The table lists the densities of states near the Fermi level of 7 crystals that contain indium, calculated with PBE in VASP 6.6.1. These calculations were performed on structures previously relaxed with LDA. Unlike the other columns, the mean atomic mass was derived from the chemical formula rather than from the calculations.

```
crystal	structure	mean atomic mass (u)	DOS within 0.2 eV of the Fermi level (states/eV per atom)
LiInO	P4/mmm	46	0.14
GaInPt4	P-6m2	161	0.28
GaInPd4	P-6m2	102	0.29
InCuTe2	P4/mmm	108	0.47
InNi4Sb	P-6m2	79	0.61
ZrHfIn	Ima2	128	0.89
GaInCo4	P-6m2	70	1.66
```

In this set of crystals, the mean atomic mass varied without any apparent dependence on the density of states near the Fermi level. Among these crystals, the density of states near the Fermi level reached its maximum of 1.66 states/eV per atom for GaInCo4 and its minimum of 0.14 states/eV per atom for LiInO.